**Computed Poisson's ratio, Debye temperature, longitudinal speed of sound and mean nearest-neighbour distance of crystals of space group Cm**

For 9 crystals of space group Cm, the Poisson's ratio, Debye temperature, longitudinal speed of sound and mean nearest-neighbour distance given below were calculated with PET-OMat-S using UPET.

| crystal | Poisson's ratio | elastic Debye temperature (K) | longitudinal speed of sound (km/s) | mean nearest-neighbour distance (Å) |
|---|---|---|---|---|
| Hf3Nb3C2N4 | 0.265 | 540.0 | 6.52 | 2.23 |
| Al6Ni3PtRu2 | 0.314 | 436.4 | 5.91 | 2.53 |
| Al5Ni2Cu2Ir | 0.291 | 436.2 | 5.80 | 2.45 |
| Si6GeSn2C3 | 0.276 | 430.7 | 6.08 | 2.09 |
| Co2NiRuSi8 | 0.383 | 390.8 | 6.37 | 2.34 |
| Fe6CoNi2Pd2Pt | 0.295 | 384.3 | 4.99 | 2.55 |
| TaWMo3 | 0.318 | 366.1 | 5.39 | 2.74 |
| Pt3IrSi4 | 0.312 | 347.1 | 4.92 | 2.42 |
| CdSnPbSe3 | 0.289 | 175.1 | 2.91 | 2.91 |

The longitudinal speed of sound and the mean nearest-neighbour distance tend to move in opposite directions: a higher longitudinal speed of sound usually means a smaller mean nearest-neighbour distance. The tendency does not hold for Al6Ni3PtRu2 and Pt3IrSi4. Although Al6Ni3PtRu2 has the higher longitudinal speed of sound, 5.91 km/s compared with 4.92 km/s, its mean nearest-neighbour distance of 2.53 Å is larger than the 2.42 Å of Pt3IrSi4. The largest mean nearest-neighbour distance belongs to CdSnPbSe3, at 2.91 Å. The smallest belongs to Si6GeSn2C3, at 2.09 Å.